## Memo on band gaps of crystals that contain gallium

The band gaps of 9 crystals that contain gallium are tabulated below. I obtained them from calculations with PBE, carried out in CP2K 2026.2. All structures used here had already been relaxed with PBEsol. Mean atomic mass is fixed by the formula, so it is not a result of these calculations.

\begin{tabular}{lrr}
\hline
crystal & mean atomic mass (u) & band gap (eV) \\
\hline
YSc2AlGa4N8 (I-4m2) & 37.30 & 1.76 \\
GaP (wurtzite) & 50.35 & 1.36 \\
GaB3P2N2 (P3m1) & 24.01 & 0.62 \\
Sc3GaN4 (C2/m) & 32.58 & 0.58 \\
Al2Ga3Sb4P (Imm2) & 78.11 & 0.34 \\
GaIn5Bi6 (P-4m2) & 158.14 & 0.00 \\
NbGaSe2O2 (Cmmm) & 58.76 & 0.00 \\
Ga3In3As2N4 (P3m1) & 63.29 & 0.00 \\
SrGa2CdPd (P4/nmm) & 89.18 & 0.00 \\
\hline
\end{tabular}

Band gap and mean atomic mass broadly move in opposite directions. Most crystals with a larger band gap have a lower mean atomic mass. An example against the trend: YSc2AlGa4N8 has a larger band gap than GaB3P2N2, 1.76 eV compared with 0.62 eV, and still a higher mean atomic mass, 37.30 u compared with 24.01 u.